Calculated values of outward shift of the neighbours and defect formation energy are given for 7 point defects in crystals that contain phosphorus. All calculations were carried out in UPET at the PET-OMat-S level.

\begin{tabular}{lrrrr}
\hline
crystal & crystal structure & defect & mean outward shift of neighbours (Å) & defect formation energy (eV) \\
\hline
Ga3SbP2 & I-4m2 & Sb-on-P antisite, cell of 30 atoms & 0.210 & 0.61 \\
GaP & R-3m & Ga-on-P antisite, cell of 28 atoms & 0.085 & 0.96 \\
Ga2PN & P3m1 & N vacancy (site 1 of 2), cell of 31 atoms & 0.045 & 2.17 \\
PtP2 & Pa-3 & P vacancy, cell of 23 atoms & -0.014 & 2.12 \\
In2Pt10AsP & Pmmm & As-on-In antisite, cell of 28 atoms & -0.024 & 1.74 \\
Ga6SbAs2P3 & P3m1 & Ga vacancy (next to 4 P), cell of 35 atoms & -0.056 & 3.63 \\
TaWMo5P7 & P3m1 & Mo vacancy (site 3 of 5), cell of 41 atoms & -0.083 & 2.46 \\
\hline
\end{tabular}

In general, a larger outward shift of the neighbours goes with a lower defect formation energy in this table, although the relation does not hold for every pair. One deviation is found for the N vacancy in Ga2PN and the As-on-In antisite in In2Pt10AsP. The outward shift of the neighbours is 0.045 Å for the N vacancy in Ga2PN and −0.024 Å for the As-on-In antisite in In2Pt10AsP, while the defect formation energy is 2.17 eV and 1.74 eV, so the defect formation energy of the N vacancy in Ga2PN is higher despite its larger outward shift of the neighbours. Of all entries, the Sb-on-P antisite in Ga3SbP2 has the largest outward shift of the neighbours, at 0.210 Å, and the Mo vacancy in TaWMo5P7 the smallest, at −0.083 Å.

All defects are treated as neutral. Their energies refer to atoms exchanged with the pure elements.